## Computed Poisson's ratio, volume per atom and Debye temperature for crystals of space group I4/mmm

The following table contains calculated values of the Poisson's ratio, volume per atom and Debye temperature for 8 crystals of space group I4/mmm. The calculations were performed in UPET with PET-OMat-S.

| crystal | Poisson's ratio | volume per atom (Å³) | elastic Debye temperature (K) |
|---|---|---|---|
| Al3Fe4 | 0.27 | 12.52 | 473.26 |
| FeNi2 | 0.28 | 11.03 | 461.87 |
| PtRu4 | 0.27 | 14.20 | 440.65 |
| TiZn2 | 0.28 | 15.23 | 368.57 |
| NbW8 | 0.30 | 16.37 | 349.33 |
| Li6VBr4Cl4 | 0.23 | 20.46 | 274.63 |
| BaLi2Se2 | 0.26 | 23.46 | 252.48 |
| K3Cd2Cl7 | 0.33 | 30.22 | 196.99 |

Comparing Debye temperature with Poisson's ratio across the table does not reveal a consistent trend.